This table gives calculated values, not measured ones: the density of states near the Fermi level and work function of 14 films that contain silicon, obtained with PBEsol in GPAW. A relaxation with r2SCAN precedes these calculations and supplies the crystal structures.

```
crystal            crystal structure    film  DOS within 0.2 eV of the Fermi level (states/eV per atom)  work function (eV)
BaSi2(10-11)                  P6/mmm   8.7 Å                                                       0.41               3.114
Zr3Si(100)                    P4_2/n  10.9 Å                                                       1.14               3.552
SrAlSi(11-20)                  P-6m2  10.6 Å                                                       0.42               3.635
Zr2WSi2(100)                  P4/mbm  10.0 Å                                                       0.81               3.945
HfTiSiGe(010)                 P2_1/m   5.5 Å                                                       0.43               4.016
NbWSi2C4(11-20)                 P3m1   6.3 Å                                                       0.20               4.298
TaW2Si6(100)                    C2/m  15.8 Å                                                       0.43               4.308
VSi2(11-20)                   P6_222   9.8 Å                                                       0.69               4.340
PdPtSiGe(010)                 Pmc2_1   6.1 Å                                                       0.43               4.406
HfTiSi2Ge2(110)                 F222   6.4 Å                                                       0.46               4.626
Si3Ge2SnC2(11-20)               P3m1   5.4 Å                                                       0.33               4.643
MoSiC2(11-20)                   P3m1   6.2 Å                                                       0.33               4.670
PdPtSi2(010)                  Pmc2_1  12.0 Å                                                       0.45               4.899
Pt2SiGe(100)                  Pmn2_1   5.4 Å                                                       0.47               4.903
```

The work function ranges from 3.114 eV for BaSi2(10-11) to 4.903 eV for Pt2SiGe(100). Across these crystals, knowing the work function tells little about the density of states near the Fermi level. For the 3 crystals that contain platinum, the mean work function comes to 4.736 eV. The remaining crystals average 4.104 eV.